For 13 crystals of space group Cm that contain nitrogen, the table gives the refractive index and shear modulus as PBE calculations in the unnamed code yield them.

| crystal | long-wavelength refractive index | shear modulus (GPa) |
|---|---|---|
| ScAlGa2N4 | 2.87 | 127.91 |
| YAlGaN3 | 2.42 | 66.50 |
| ScAl2GaIn2N6 | 2.51 | 68.29 |
| GaAlN2 | 2.28 | 111.36 |
| Al3GaB2N6 | 2.23 | 126.84 |
| ScAl3In2N6 | 2.45 | 69.78 |
| Sc2AlGaN4 | 2.95 | 123.48 |
| AlGa5N6 | 2.39 | 106.49 |
| AlGa4InN6 | 2.47 | 94.50 |
| ScGa2N3 | 2.53 | 68.78 |
| YAlGa4N6 | 2.45 | 77.67 |
| ScAlGa4N6 | 2.44 | 84.28 |
| YAlInN3 | 2.49 | 52.23 |

The shear modulus ranges from 52.23 GPa for YAlInN3 to 127.91 GPa for ScAlGa2N4. Across the table, the shear modulus and the refractive index appear unrelated.